# Computed volume per atom and formation energy for a set of crystals of three elements

For 16 crystals of three elements I computed the volume per atom and formation energy with SevenNet-0+D3(BJ) in SevenNet 0.13.0. The table gives the results.

| crystal | volume per atom (Å³) | formation energy (eV/atom) |
|---|---|---|
| LaTeF (P4/nmm) | 22.7 | −2.7755 |
| LaTaO4 (P2/c) | 13.8 | −3.3452 |
| CdHg5Se6 (Pm) | 29.5 | −0.2434 |
| ZrHfO4 (P2_1) | 11.6 | −3.5527 |
| HfTiO4 (Cm) | 13.3 | −3.3134 |
| Sb2TeSe2 (R3m) | 28.2 | −0.2652 |
| Bi5SbSe6 (P3m1) | 29.0 | −0.3287 |
| SbI3F8 (P-1) | 21.6 | −1.6634 |
| SiGeO4 (C222_1) | 14.1 | −2.2599 |
| Ga2SeS (P-6m2) | 22.9 | −0.6444 |
| Mg2SiO4 (spinel) | 9.5 | −2.8972 |
| K2SiO3 (Cmcm) | 14.0 | −2.3851 |
| Mg2ZnO3 (Immm) | 9.5 | −2.3854 |
| HfSnO4 (P2_1/m) | 11.7 | −2.6382 |
| In4Te3S3 (P1) | 29.5 | −0.4241 |
| Na3Cl2F (I4/mmm) | 19.1 | −2.1890 |

The mean volume per atom is 12.2 Å³ for the 8 crystals that contain oxygen and 25.3 Å³ for the remaining ones. The formation energy and the volume per atom tend to go together: a higher formation energy mostly comes with a larger volume per atom. This does not hold for Mg2ZnO3 and LaTaO4. With −2.3854 eV/atom against −3.3452 eV/atom, Mg2ZnO3 has the higher formation energy, yet its volume per atom is smaller: 9.5 Å³ against 13.8 Å³. SiGeO4 and LaTeF are a further exception: SiGeO4 has the higher formation energy (−2.2599 eV/atom against −2.7755 eV/atom), yet its volume per atom is smaller than that of LaTeF (14.1 Å³ against 22.7 Å³).